For 11 films with (110) faces we compute the work function and density of states near the Fermi level with optB88-vdW in CP2K. The table gives the values. We first relax all structures with PBE and then run the calculations on them.

| crystal | crystal structure | film | work function (eV) | DOS within 0.2 eV of the Fermi level (states/eV per atom) |
|---|---|---|---|---|
| ZrN(110) | rock salt | 8.1 Å | 3.27 | 0.55 |
| Ti2CN(110) | P4/mmm | 6.4 Å | 3.85 | 0.33 |
| LuPtBi(110) | half-Heusler | 11.8 Å | 3.96 | 0.20 |
| ZrTiSi4(110) | F222 | 8.6 Å | 4.16 | 0.64 |
| TiTaC2(110) | P4/mmm | 13.3 Å | 4.16 | 0.31 |
| Hf2CuPt(110) | P4/mmm | 4.7 Å | 4.29 | 1.32 |
| MoSiGe(110) | I4mm | 4.6 Å | 4.42 | 0.70 |
| LiGa2Ru(110) | Heusler | 8.6 Å | 4.47 | 0.39 |
| Ti3Mo4(110) | C2/m | 12.7 Å | 4.54 | 1.19 |
| W4Mo(110) | C2/m | 4.2 Å | 4.66 | 1.03 |
| Pt3Ir(110) | P4/mmm | 4.0 Å | 6.01 | 1.39 |

Pt3Ir(110) gives the largest work function, 6.01 eV. At the other end, ZrN(110) gives 3.27 eV. The table shows a tendency for the density of states near the Fermi level to increase with the work function. A case that does not fit is the comparison of TiTaC2(110) (work function 4.16 eV, density of states near the Fermi level 0.31 states/eV per atom) with ZrN(110) (work function 3.27 eV, density of states near the Fermi level 0.55 states/eV per atom), where the larger work function is accompanied by a lower density of states near the Fermi level. LiGa2Ru(110) and ZrTiSi4(110) also depart from the tendency. LiGa2Ru(110) has the larger work function of the two, at 4.47 eV against 4.16 eV, yet its density of states near the Fermi level of 0.39 states/eV per atom is lower than the 0.64 states/eV per atom of ZrTiSi4(110).